For 10 crystals of three elements, the minimum direct gaps were calculated with PBEsol using Elk and are given below. The geometries were taken from an earlier relaxation with PBE. The mean atomic mass follows from the composition and is therefore not a calculated result.

```
crystal          mean atomic mass (u)  minimum direct gap (eV)
GaAlAs2 (R3m)                    61.6                    0.601
LiNbO3 (R-3)                     29.6                    3.927
InAlSb2 (P-4m2)                  96.3                    0.261
AlGaO3 (R-3)                     28.9                    3.858
AlInAs2 (P-4m2)                  72.9                    0.415
HfSiC2 (P6_3mc)                  57.6                    1.008
SnPbO3 (Amm2)                    74.8                    1.789
KMgSb (P4/nmm)                   61.7                    1.193
LaYO3 (P3m1)                     55.2                    4.343
PbZrO3 (Amm2)                    69.3                    2.848
```

Values of minimum direct gap extend from 0.261 eV, calculated for InAlSb2, up to 4.343 eV, calculated for LaYO3. As a rule, crystals whose minimum direct gap is larger have a lower mean atomic mass. One departure is seen for SnPbO3, whose minimum direct gap of 1.789 eV is larger than the 0.601 eV of GaAlAs2, while its mean atomic mass of 74.8 u is higher than the 61.6 u of GaAlAs2.